For 6 crystals of space group P-6m2 that contain nitrogen, the table gives the minimum direct gaps as calculated with G0W0@PBEsol in VASP. We relax the crystal structures with PBE before these calculations. We take the mean atomic mass from the formula, not from the calculations.

| crystal | minimum direct gap (eV) | mean atomic mass (u) |
|---|---|---|
| InB3N4 | 1.25 | 25.41 |
| ScAlN2 | 2.72 | 24.99 |
| GaAlN2 | 2.90 | 31.18 |
| Sc3AlN4 | 2.92 | 27.23 |
| Al3InN4 | 3.22 | 31.47 |
| AlBN2 | 4.20 | 16.45 |

Sorting by minimum direct gap does not bring the mean atomic mass values into any clear order. For minimum direct gap, the values run between 1.25 eV for InB3N4 and 4.20 eV for AlBN2.